The table lists the maximum atomic spin moment and gap between filled and empty levels of 17 point defects in crystals that contain chlorine. All values were calculated with HSE06@PBE in GPAW. Before these calculations, all structures had been relaxed with PBE.

\begin{tabular}{lrrrr}
\hline
crystal & crystal structure & defect & max. spin moment of an atom (μB) & gap between filled and empty levels (eV) \\
\hline
KLaCl4 & R-3m & Cl vacancy (10-fold site), cell of 23 atoms & 0.10 & 1.42 \\
Li4BrCl3 & Cmmm & Te-doped, cell of 32 atoms & 0.32 & 1.18 \\
Mg2ZnCl6 & – & S-doped, sheet, cell of 27 atoms & 0.40 & 1.87 \\
CsTlICl & P4mm & 12.5\% Se & 0.19 & 0.85 \\
BaMgCl2F2 & Cm & Se-doped, cell of 24 atoms & 0.31 & 1.70 \\
Cs2Tl2Cl3F3 & R3m & Si-doped, cell of 30 atoms & 0.26 & 1.15 \\
CsK3Cl4 & Pm-3m & Cl vacancy (next to 6 K), cell of 31 atoms & 0.01 & 0.51 \\
YClO & P4/nmm & Cl vacancy, cell of 23 atoms & 0.04 & 0.83 \\
NaBiCl2F2 & P4mm & Se-doped, cell of 24 atoms & 0.32 & 1.40 \\
K5Br2Cl3 & C2/m & 16.7\% S & 0.44 & 1.93 \\
Cs2LiCl3 & Cmcm & Se-doped, cell of 24 atoms & 0.36 & 1.58 \\
Cs2SnCl6 & Fm-3m & Cl vacancy, cell of 35 atoms & 0.20 & 0.94 \\
Li6ZnCl8 & Fm-3m & F interstitial, cell of 31 atoms & 0.25 & 1.92 \\
CaClF & Pmmn & 12.5\% Se, +1.2\% biaxial strain in the (100) plane & 0.35 & 1.65 \\
Rb2CaSnCl6 & R3 & Ba-doped, cell of 30 atoms & 0.24 & 1.74 \\
PbClF & P4/nmm & F vacancy, cell of 23 atoms & 0.07 & 0.68 \\
Cs2Rb2BrCl3 & Pmm2 & 8.33\% Te, +0.8\% biaxial strain in the (100) plane & 0.33 & 1.08 \\
\hline
\end{tabular}

The data show a tendency for the maximum atomic spin moment and the gap between filled and empty levels to move together. A crystal with a larger maximum atomic spin moment mostly has a larger gap between filled and empty levels. Cs2Rb2BrCl3 with 8.33% Te runs against this tendency when compared with Ba-doped Rb2CaSnCl6. Its maximum atomic spin moment is larger, with 0.33 μB as opposed to 0.24 μB. Its gap between filled and empty levels, however, is smaller, with 1.08 eV as opposed to 1.74 eV. Crystals that contain caesium number 6 in this table. Their mean gap between filled and empty levels is 1.02 eV, compared with 1.48 eV for the others.